The table lists the energy above the bulk, layer spacing, mean nearest-neighbour distance and density of states near the Fermi level of 7 sheets that contain sulfur, calculated with PBE+D3(BJ) in VASP.

| crystal | form | energy above the bulk (J/m²) | layer spacing (Å) | mean nearest-neighbour distance (Å) | DOS within 0.2 eV of the Fermi level (states/eV per atom) |
|---|---|---|---|---|---|
| CoSO | 3 layers | 0.63 | 4.5474 | 2.03 | 0.9 |
| V2AsPS6 | 2 layers | 0.41 | 6.0958 | 2.23 | 0.5 |
| TaWMoS6 | 2 layers | 0.62 | 5.9261 | 2.41 | 0.4 |
| VWTeS3 | 2 layers | 0.65 | 6.2132 | 2.42 | 0.6 |
| ZrVSe2S2 | 2 layers | 0.55 | 5.8088 | 2.46 | 0.5 |
| ReTeS | 4 layers | 0.71 | 6.5906 | 2.50 | 0.8 |
| SnTeS | 2 layers | 0.37 | 12.3257 | 2.72 | 0.3 |

Of the crystals listed, SnTeS has the largest mean nearest-neighbour distance (2.72 Å) and CoSO the smallest (2.03 Å). A larger mean nearest-neighbour distance mostly goes with a larger layer spacing in these crystals. A deviation: ZrVSe2S2 has mean nearest-neighbour distance 2.46 Å and layer spacing 5.8088 Å, while V2AsPS6 has mean nearest-neighbour distance 2.23 Å and layer spacing 6.0958 Å. Although the mean nearest-neighbour distance of ZrVSe2S2 is larger, its layer spacing is smaller.